Indium-doped crystals that contain nitrogen: substitution energy, gap between filled and empty levels, change in volume per atom and distance to the site's neighbours

Calculations with PBEsol in VASP gave the substitution energy, gap between filled and empty levels, change in volume per atom and distance to the site's neighbours listed here for 8 indium-doped crystals that contain nitrogen.

| crystal | crystal structure | defect | substitution energy (eV) | gap between filled and empty levels (eV) | change in volume (%) | mean distance to neighbours (Å) |
|---|---|---|---|---|---|---|
| Ga2CdGeN4 | I-4 | In-doped, +1.5% biaxial strain in the (001) plane, cell of 32 atoms | 0.2 | 0.0 | 0.71 | 2.158 |
| Sc5AlN6 | C2/m | In-doped, cell of 24 atoms | 4.8 | 0.5 | 1.10 | 2.277 |
| ZnN2O6 | Pa-3 | In-doped, cell of 36 atoms | 1.5 | 0.0 | 1.25 | 2.191 |
| GaN | zinc blende | In-doped, cell of 32 atoms | 1.5 | 1.5 | 1.99 | 2.113 |
| MgGa2GeN4 | Pmm2 | In-doped, +2% biaxial strain in the (001) plane, cell of 32 atoms | 2.1 | 0.0 | 2.18 | 2.123 |
| AlN | wurtzite | In-doped, cell of 36 atoms | 3.5 | 3.6 | 2.35 | 2.102 |
| AlGaB2N4 | Cm | In-doped, cell of 32 atoms | 3.0 | 3.2 | 2.58 | 2.014 |
| Al4B3As6N | Cm | In-doped, cell of 42 atoms | -0.7 | 0.0 | 3.57 | 2.579 |

A larger distance to the site's neighbours is, as a rule, accompanied by a smaller gap between filled and empty levels. In-doped Sc5AlN6 departs from this pattern relative to In-doped MgGa2GeN4. Its distance to the site's neighbours is larger, 2.277 Å against 2.123 Å, while its gap between filled and empty levels is larger, 0.5 eV against 0.0 eV.

The 4 crystals that contain aluminium have a mean gap between filled and empty levels of 1.8 eV, the others one of 0.4 eV. Although their distances to the site's neighbours are close (2.123 Å for In-doped MgGa2GeN4, 2.102 Å for In-doped AlN), the gap between filled and empty levels of In-doped MgGa2GeN4 is 0.0 eV and that of In-doped AlN is 3.6 eV.

The energies listed are for neutral defects. The pure elements serve as the source and sink of exchanged atoms.